## Effective hole mass and volume per atom of crystals of three elements

This table summarises the effective hole mass and volume per atom of 11 crystals of three elements. The values are not measured but were calculated with PBEsol in the unnamed code. Of the quantities listed, only the mean atomic mass is independent of the calculations, since it is fixed by the formula.

```
crystal,hole mass (mₑ),volume per atom (Å³),mean atomic mass (u)
Ga2InP3 (I-4m2),0.2,21.780,57.86
Mg2GeO4 (P-3m1),5.4,11.048,26.46
Zn3Te2S (P3m1),0.2,24.923,80.57
GaInP2 (Cm),0.2,22.741,61.62
NbAsO4 (Pnna),2.7,13.279,38.64
GaInP2 (Pmn2_1),0.2,22.606,61.62
ZnSiO3 (Pbcm),1.6,14.002,28.29
Ge2SnC3 (Imm2),0.3,13.135,50.00
Y7AlN8 (Cm),0.4,16.020,47.59
MgWN2 (P6_3/mmc),0.4,9.623,59.04
CaCr2O4 (I4_1/amd),2.5,10.842,29.72
```

A larger effective hole mass is, for the most part, accompanied by a smaller volume per atom. NbAsO4 departs from this trend. Its effective hole mass is larger than that of MgWN2 (2.7 mₑ against 0.4 mₑ), yet its volume per atom is larger (13.279 Å³ against 9.623 Å³). The mean volume per atom is 22.376 Å³ among the 3 crystals that contain indium and 14.109 Å³ among those that do not.